Density and mean nearest-neighbour distance of crystals that contain mercury

The table below lists the density and mean nearest-neighbour distance of 13 crystals that contain mercury, as calculated with MS2 in VASP. No calculation enters the mean atomic mass, which is determined by the formula of each crystal.

```json
[
  {"crystal": "Mg2CdHgSeS3", "structure": "Amm2", "density (g/cm³)": 4.482, "mean nearest-neighbour distance (Å)": 2.493, "mean atomic mass (u)": 67},
  {"crystal": "Li2MgHg", "structure": "Heusler", "density (g/cm³)": 5.731, "mean nearest-neighbour distance (Å)": 2.822, "mean atomic mass (u)": 60},
  {"crystal": "MgCdHg2SeS3", "structure": "Pm", "density (g/cm³)": 5.746, "mean nearest-neighbour distance (Å)": 2.521, "mean atomic mass (u)": 89},
  {"crystal": "MgHgSe2", "structure": "P6_3mc", "density (g/cm³)": 5.747, "mean nearest-neighbour distance (Å)": 2.601, "mean atomic mass (u)": 96},
  {"crystal": "Cd5HgTe3S3", "structure": "P3m1", "density (g/cm³)": 5.752, "mean nearest-neighbour distance (Å)": 2.638, "mean atomic mass (u)": 103},
  {"crystal": "HgSnSe2", "structure": "P-4m2", "density (g/cm³)": 5.963, "mean nearest-neighbour distance (Å)": 2.738, "mean atomic mass (u)": 119},
  {"crystal": "CdHgSeS", "structure": "Pmm2", "density (g/cm³)": 6.443, "mean nearest-neighbour distance (Å)": 2.586, "mean atomic mass (u)": 106},
  {"crystal": "HgCdSe2", "structure": "P-4m2", "density (g/cm³)": 6.746, "mean nearest-neighbour distance (Å)": 2.657, "mean atomic mass (u)": 118},
  {"crystal": "Hg5Te2Se2S", "structure": "Imm2", "density (g/cm³)": 7.862, "mean nearest-neighbour distance (Å)": 2.683, "mean atomic mass (u)": 145},
  {"crystal": "Hg3PbTe4", "structure": "Pm-3m", "density (g/cm³)": 9.589, "mean nearest-neighbour distance (Å)": 3.057, "mean atomic mass (u)": 165},
  {"crystal": "HgTe", "structure": "rock salt", "density (g/cm³)": 10.127, "mean nearest-neighbour distance (Å)": 2.997, "mean atomic mass (u)": 164},
  {"crystal": "MnHg", "structure": "CsCl type", "density (g/cm³)": 11.960, "mean nearest-neighbour distance (Å)": 2.846, "mean atomic mass (u)": 128},
  {"crystal": "Hg2Pt", "structure": "P4/mmm", "density (g/cm³)": 15.150, "mean nearest-neighbour distance (Å)": 2.779, "mean atomic mass (u)": 199}
]
```

For most pairs of crystals in the table, the one with the larger mean nearest-neighbour distance also has the higher density. The tendency does not hold for Li2MgHg and CdHgSeS. With a mean nearest-neighbour distance of 2.822 Å, Li2MgHg exceeds CdHgSeS (2.586 Å) in this respect, but its density of 5.731 g/cm³ is lower than that of CdHgSeS, which is 6.443 g/cm³. Among the crystals listed, Hg3PbTe4 has the largest mean nearest-neighbour distance, at 3.057 Å, and Mg2CdHgSeS3 the smallest, at 2.493 Å.